## Calculated values: outward shift of the neighbours, gap between filled and empty levels, defect formation energy and maximum shift of a host atom of point defects in crystals that contain sulfur

In the following table, 9 point defects in crystals that contain sulfur are compared by their outward shift of the neighbours, gap between filled and empty levels, defect formation energy and maximum shift of a host atom, as calculated with PBEsol in the unnamed code.

```
crystal     crystal structure                                                            defect  mean outward shift of neighbours (Å)  gap between filled and empty levels (eV)  defect formation energy (eV)  max. shift of a host atom (Å)
WMoS4                       –                          S-on-W antisite, sheet, cell of 36 atoms                                  0.05                                     0.442                           6.0                            0.1
SnPb5Se2S4               Cmmm                 Sn-on-Se antisite (site 1 of 2), cell of 24 atoms                                  0.02                                     0.000                           2.3                            0.1
W2MoS6                      –  Mo-on-S antisite (next to 2 Mo and 1 W), sheet, cell of 27 atoms                                  0.01                                     0.270                           5.8                            0.1
CaLa2S4                 I-42d                                       S vacancy, cell of 27 atoms                                  0.00                                     0.021                           4.1                            0.2
Pb3Te2S                I4/mmm               Pb vacancy (next to 1 S and 5 Te), cell of 29 atoms                                 -0.05                                     0.000                           1.8                            0.3
ZnHg3Se2S2               Pmm2                                      Zn vacancy, cell of 31 atoms                                 -0.09                                     0.000                           2.8                            0.3
Pb8Te4Se3S               C2/m                        Te vacancy (site 1 of 2), cell of 31 atoms                                 -0.12                                     0.015                           2.1                            0.2
Cd5Te2SeS2                R3m                         S vacancy (site 2 of 2), cell of 29 atoms                                 -0.16                                     0.230                           2.6                            0.9
CaSO4                  Pmn2_1                                       S vacancy, cell of 23 atoms                                 -0.29                                     1.289                          14.0                            0.7
```

In most cases, a crystal with a larger gap between filled and empty levels than another also has the higher defect formation energy of the two. The tendency does not hold for the Te vacancy in Pb8Te4Se3S and the Zn vacancy in ZnHg3Se2S2: the Te vacancy in Pb8Te4Se3S has the larger gap between filled and empty levels of the two, 0.015 eV against 0.000 eV, but its defect formation energy, 2.1 eV, is lower than that of the Zn vacancy in ZnHg3Se2S2, 2.8 eV. Separating the 4 crystals that contain selenium from the rest gives mean defect formation energy values of 2.5 eV and 6.3 eV respectively. At 14.0 eV, the S vacancy in CaSO4 has the highest defect formation energy in the table, and the Pb vacancy in Pb3Te2S, at 1.8 eV, has the lowest. All defects considered are neutral. Their energies are given for atoms exchanged with the pure elements.